Calculations with r2SCAN+rVV10 in VASP 6.6.1 gave the volume per atom and net spin moment per atom of 7 crystals that contain strontium. The table shows the results.

```
crystal,volume per atom (Å³),net moment per atom (μB)
Sr2HfRuO6 (P4/mmm),12.9,0.20
Sr2NiMoO6 (Fm-3m),12.0,0.20
SrMnO3 (cubic perovskite),10.9,0.00
SrFeO2 (P4/mmm),13.5,0.90
SrCrO3 (cubic perovskite),11.1,0.00
Sr2NbFeO6 (P4/mmm),12.6,0.47
BaSrNiMoO6 (F-43m),12.5,0.20
```

Crystals with a larger net spin moment per atom mostly have a larger volume per atom as well. Sr2NbFeO6 and Sr2HfRuO6 break the pattern. The net spin moment per atom is 0.47 μB for Sr2NbFeO6 and 0.20 μB for Sr2HfRuO6. The volume per atom is 12.6 Å³ for Sr2NbFeO6 and 12.9 Å³ for Sr2HfRuO6, so that of Sr2NbFeO6 is smaller. In this table, the volume per atom of SrFeO2 is the largest, at 13.5 Å³. That of SrMnO3 is the smallest, at 10.9 Å³.